The calculated density of states near the Fermi level and work function of a set of films with (100) faces

Using LDA in CP2K, we calculated the density of states near the Fermi level and work function of 11 films with (100) faces, and the results are collected in the table below. Before any of these values were calculated, the structures were relaxed using PBE.

\begin{tabular}{lrrrr}
\hline
crystal & crystal structure & film & DOS within 0.2 eV of the Fermi level (states/eV per atom) & work function (eV) \\
\hline
Ti4O5(100) & I4/m & 6.6 Å & 0.4 & 2.658 \\
ScCu3(100) & I4/mmm & 3.9 Å & 0.8 & 3.635 \\
Zr3Ga2(100) & P4/mbm & 11.0 Å & 1.3 & 3.976 \\
Ti4CN(100) & C2/m & 8.9 Å & 0.9 & 4.070 \\
LaNi2P2(100) & I4/mmm & 6.0 Å & 0.8 & 4.104 \\
YCoCuP2(100) & I-4m2 & 7.7 Å & 0.6 & 4.156 \\
TiAl3(100) & I4/mmm & 9.6 Å & 0.7 & 4.420 \\
InNi2Sb(100) & Pmn2\_1 & 3.8 Å & 1.0 & 4.430 \\
V3B2(100) & P4/mbm & 11.5 Å & 0.6 & 4.456 \\
VNi2(100) & Immm & 5.1 Å & 1.6 & 4.603 \\
AlCu(100) & C2/m & 12.9 Å & 0.3 & 4.676 \\
\hline
\end{tabular}

Of all the crystals here, AlCu(100) has the largest work function, at 4.676 eV, and Ti4O5(100) the smallest work function, at 2.658 eV. Knowing the density of states near the Fermi level of a crystal in this table tells one little about its work function. Averaged over the 3 crystals that contain titanium, the work function is 3.716 eV. For the others, it is 4.255 eV.